The table lists the minimum direct gap and volume per atom of 11 crystals that contain silicon, calculated with MS2 in GPAW 26.7.0. Mean atomic mass is fixed by the formula and is not a result of the calculations.

```
crystal    structure  mean atomic mass (u)  minimum direct gap (eV)  volume per atom (Å³)
SiO2          P3_221                    20                     6.53                 12.68
Si3N4          Fd-3m                    20                     3.84                  8.32
SiGe2SnO8        P-1                    35                     2.22                  9.66
Si5Ge           P3m1                    36                     2.05                 20.51
SrGaSiH         P3m1                    47                     1.52                 18.83
ZnSiAs2        I-42d                    61                     1.38                 21.35
SiSn          P6_3mc                    73                     0.82                 27.05
SiGe           P-3m1                    50                     0.57                 21.34
Si3Ge4Sn        Amm2                    62                     0.50                 22.98
SiGeSn2        P-4m2                    85                     0.42                 27.72
Ca3SiO         Pm-3m                    33                     0.34                 20.83
```

Where the mean atomic mass is higher, the volume per atom is usually larger too. SrGaSiH and Ca3SiO are an exception. With 47 u against 33 u, SrGaSiH has the higher mean atomic mass, yet its volume per atom of 18.83 Å³ is smaller than the 20.83 Å³ of Ca3SiO. The largest volume per atom belongs to SiGeSn2 at 27.72 Å³, the smallest volume per atom to Si3N4 at 8.32 Å³.